Here we turn to 17 crystals of two elements. Their mean nearest-neighbour distance and density, as listed in the table, come from calculations with r2SCAN performed in VASP 6.6.1. Unlike the other columns, the mean atomic mass requires no calculation, since it is fixed by the formula.

\begin{tabular}{lrrrr}
\hline
crystal & structure & mean nearest-neighbour distance (Å) & mean atomic mass (u) & density (g/cm³) \\
\hline
AlGa3 & Cu3Au type & 2.891 & 59.04 & 5.7 \\
KS & rock salt & 3.200 & 35.58 & 1.8 \\
NiF3 & R-3c & 1.860 & 28.92 & 4.5 \\
LuIr & CsCl type & 2.895 & 183.59 & 16.3 \\
Y5Ge3 & P6\_3/mcm & 2.956 & 82.80 & 5.5 \\
AgSn3 & Cu3Au type & 3.271 & 116.00 & 7.8 \\
PtGe & P2\_13 & 2.551 & 133.86 & 13.5 \\
ZnS & P4\_2/mnm & 2.304 & 48.72 & 3.9 \\
SiO2 & P1 & 1.613 & 20.03 & 1.9 \\
SiSn2 & P3m1 & 2.638 & 88.50 & 4.9 \\
ZnSe & NiAs type & 2.668 & 72.18 & 6.3 \\
TiTa & P-6m2 & 2.895 & 114.41 & 10.6 \\
BaSe & CsCl type & 3.445 & 108.15 & 5.7 \\
SrPb3 & R-3m & 3.390 & 177.30 & 9.2 \\
MgAg & CsCl type & 2.858 & 66.09 & 6.1 \\
CdH2 & fluorite & 2.193 & 38.14 & 5.9 \\
NiW4 & Fmmm & 2.602 & 158.81 & 17.7 \\
\hline
\end{tabular}

Broadly speaking, density and mean atomic mass move together: the crystals whose density is higher mostly show a higher mean atomic mass. The tendency is not without exceptions. Thus CdH2 has a higher density than SiSn2 (5.9 g/cm³ against 4.9 g/cm³), yet its mean atomic mass is lower: 38.14 u compared with 88.50 u. Of the two, SiSn2 has both the heavier atoms and the lower density. The volume per atom resolves this: 29.80 Å³ for SiSn2, 10.82 Å³ for CdH2. With density defined as mass over volume per atom, the larger room per atom in SiSn2 accounts for the difference. In the case of ZnSe and BaSe, the trend fails as well. With 6.3 g/cm³, the density of ZnSe is higher than that of BaSe (5.7 g/cm³), whereas the mean atomic mass of ZnSe, at 72.18 u, is lower than the 108.15 u of BaSe. Why BaSe is less dense than ZnSe despite its heavier atoms follows from the volumes per atom, 31.48 Å³ and 18.99 Å³. Density equals mean atomic mass over volume per atom, and the greater volume in BaSe outweighs the greater mass. The highest density in the table, 17.7 g/cm³, belongs to NiW4, whereas KS has the lowest, 1.8 g/cm³.